## Calculated Young's modulus, elastic constant C44 and elastic constant C11 of crystals that contain fluorine

For 7 crystals that contain fluorine, the Young's modulus, elastic constant C44 and elastic constant C11 were calculated with PBE, using ABINIT, and the results are collected in the table. The mean atomic mass in the table is not a calculated result but follows directly from the formula.

\begin{tabular}{lrrrrr}
\hline
crystal & structure & Young's modulus (GPa) & C44 (GPa) & mean atomic mass (u) & C11 (GPa) \\
\hline
Ag2ClF & P4/mmm & 17.4 & 3 & 67.5 & 52 \\
CaF2 & fluorite & 98.5 & 29 & 26.0 & 155 \\
MgF2 & fluorite & 91.0 & 8 & 20.8 & 269 \\
SrF2 & fluorite & 82.5 & 28 & 41.9 & 117 \\
YF3 & ReO3 type & 76.3 & 10 & 36.5 & 191 \\
Li2ClF & P4/mmm & 64.9 & 30 & 17.1 & 83 \\
NaZnF3 & cubic perovskite & 78.1 & 23 & 29.1 & 130 \\
\hline
\end{tabular}

- As a rule, where the elastic constant C11 is higher, the Young's modulus is higher too.
- YF3 and SrF2 go against this tendency: YF3 has the higher elastic constant C11 (191 GPa against 117 GPa), yet its Young's modulus is lower, 76.3 GPa against 82.5 GPa.
- The series MgF2 91.0 GPa, CaF2 98.5 GPa, SrF2 82.5 GPa shows no steady trend in Young's modulus as the changing element descends its group.
- The Young's modulus spans from 17.4 GPa for Ag2ClF to 98.5 GPa for CaF2.